Computed density and mean nearest-neighbour distance of crystals that contain antimony

We calculate the density and mean nearest-neighbour distance of 10 crystals that contain antimony with CHGNet 0.3.0 in the chgnet package and collect the values in the table below. Unlike the other columns, the mean atomic mass follows directly from the formula.

| crystal | structure | density (g/cm³) | mean nearest-neighbour distance (Å) | mean atomic mass (u) |
|---|---|---|---|---|
| Li2NbSbO6 | R-3 | 4.908 | 2.00 | 32.45 |
| Sr2AlSbO6 | Fm-3m | 5.735 | 2.11 | 42.00 |
| AlGa2SbP2 | Imm2 | 4.171 | 2.43 | 58.36 |
| LaSbO3 | R3m | 4.773 | 2.05 | 61.73 |
| Al2SbAs | R3m | 3.963 | 2.53 | 62.66 |
| Ba2NdSbO6 | R-3 | 6.486 | 2.22 | 63.67 |
| Ga5SbAs4 | Imm2 | 5.128 | 2.51 | 77.01 |
| Ga3SbAs2 | P3m1 | 5.175 | 2.53 | 80.13 |
| Rb3Sb | P6_3/mmc | 3.130 | 3.69 | 94.54 |
| AlGa3InSb5 | Pm | 5.114 | 2.70 | 95.98 |

In most pairs of crystals, the one with the larger mean nearest-neighbour distance also has the higher mean atomic mass. Al2SbAs and Ga5SbAs4 go against this tendency: Al2SbAs has the larger mean nearest-neighbour distance (2.53 Å against 2.51 Å), yet its mean atomic mass is lower (62.66 u against 77.01 u). The mean nearest-neighbour distance ranges from 2.00 Å for Li2NbSbO6 to 3.69 Å for Rb3Sb.